For 9 crystals of space group Pmmm, the table lists density of states near the Fermi level and Fermi velocity. These are calculated values, obtained with PBE in FLEUR MaX-R8.1. The structures had already been relaxed with LDA before any of these calculations. The mean atomic mass isn't a calculated result, of course: it follows directly from the formula.

```
crystal,DOS within 0.2 eV of the Fermi level (states/eV per atom),mean Fermi velocity (×10⁵ m/s),mean atomic mass (u)
TaVSi2,0.6,5.29,72.02
ZrNbSi2,0.6,5.18,60.08
TiNbGa2,0.5,4.72,70.05
ZrHfSi2,0.4,4.47,81.47
FeNi2Pt,1.0,2.78,92.08
Mn2CoPd,1.5,2.54,68.81
Mn2FeCo,1.3,2.25,56.16
ZrWSi2,0.5,5.48,82.81
ZrVSi2,0.7,3.77,49.58
```

The Fermi velocity is highest for ZrWSi2, at 5.48 ×10⁵ m/s, and lowest for Mn2FeCo, at 2.25 ×10⁵ m/s. Broadly, the higher the Fermi velocity, the lower the density of states near the Fermi level, though the rule is not strict. TaVSi2 has a higher Fermi velocity than ZrHfSi2 (5.29 ×10⁵ m/s against 4.47 ×10⁵ m/s), but its density of states near the Fermi level, 0.6 states/eV per atom, is higher than that of ZrHfSi2, 0.4 states/eV per atom. The 5 crystals that contain silicon have a mean Fermi velocity of 4.84 ×10⁵ m/s, compared with 3.07 ×10⁵ m/s for the rest.